## Computed volume per atom, effective hole mass and effective electron mass of crystals that contain cadmium

We calculated the volume per atom, effective hole mass and effective electron mass of 7 crystals that contain cadmium with PBEsol. The calculations were run in VASP 6.6.1, and the results are collected in the table below.

```
crystal               volume per atom (Å³)  hole mass (mₑ)  electron mass (mₑ)
CdN2 (Pna2_1)                       11.932           1.103                1.20
CdHBrO (P6_3mc)                     16.063           1.058                0.24
ZnCdC4S4N4 (I-4)                    20.329           4.000                2.48
Be2Cd3Se4S (I-4m2)                  22.546           0.269                0.12
Zn6Cd6TeSe2S9 (P31m)                23.198           0.296                0.12
ZnCd2Te3 (I-4m2)                    32.033           0.151                0.06
Mg3ZnCdTe5 (Pm)                     32.438           0.331                0.13
```

As a rule, crystals with a larger volume per atom have a smaller effective electron mass, though the tendency is not strict. Mg3ZnCdTe5 and Be2Cd3Se4S show an exception. The volume per atom is larger for Mg3ZnCdTe5 (32.438 Å³, against 22.546 Å³ for Be2Cd3Se4S), yet the effective electron mass of Mg3ZnCdTe5 is larger: 0.13 mₑ against 0.12 mₑ. Averaged over the 3 crystals that contain tellurium, the volume per atom is 29.223 Å³, compared with 17.718 Å³ for the rest. The volume per atom ranges from 11.932 Å³ for CdN2 to 32.438 Å³ for Mg3ZnCdTe5.